**Effective electron mass and minimum direct gap of crystals that contain germanium**

The values below are calculated, not measured. They give the effective electron mass and minimum direct gap of 11 crystals that contain germanium, from AM05 runs in VASP. We did not relax the structures again. They had been relaxed with PBEsol before. Note one point about the mean atomic mass. It is taken from the formula, not calculated.

| crystal | electron mass (mₑ) | mean atomic mass (u) | minimum direct gap (eV) |
|---|---|---|---|
| Fe2GeSeS2 (Pc) | 1.078 | 54.6 | 0.333 |
| Ge3N2O3 (Cmc2_1) | 0.216 | 36.7 | 1.474 |
| HfSi2GeO8 (Imm2) | 0.380 | 36.3 | 2.718 |
| GeO2 (P6_422) | 0.391 | 34.9 | 3.094 |
| Ge2SiN4 (Pm) | 0.340 | 32.8 | 2.945 |
| Mg2ZnGeO4 (P4mm) | 0.417 | 31.3 | 1.776 |
| Si3Ge3N8 (P-6) | 0.373 | 29.6 | 3.147 |
| Si3Ge3N8 (C2) | 0.386 | 29.6 | 3.106 |
| Si5GeN8 (Cc) | 0.525 | 23.2 | 4.224 |
| Si5GeN8 (R-3m) | 0.334 | 23.2 | 2.369 |
| Si5GeN8 (Pm) | 0.490 | 23.2 | 4.131 |

Of all crystals here, Fe2GeSeS2 has the largest effective electron mass. Its value is 1.078 mₑ. The smallest effective electron mass belongs to Ge3N2O3, with 0.216 mₑ. The minimum direct gap does not follow the effective electron mass in any clear way here.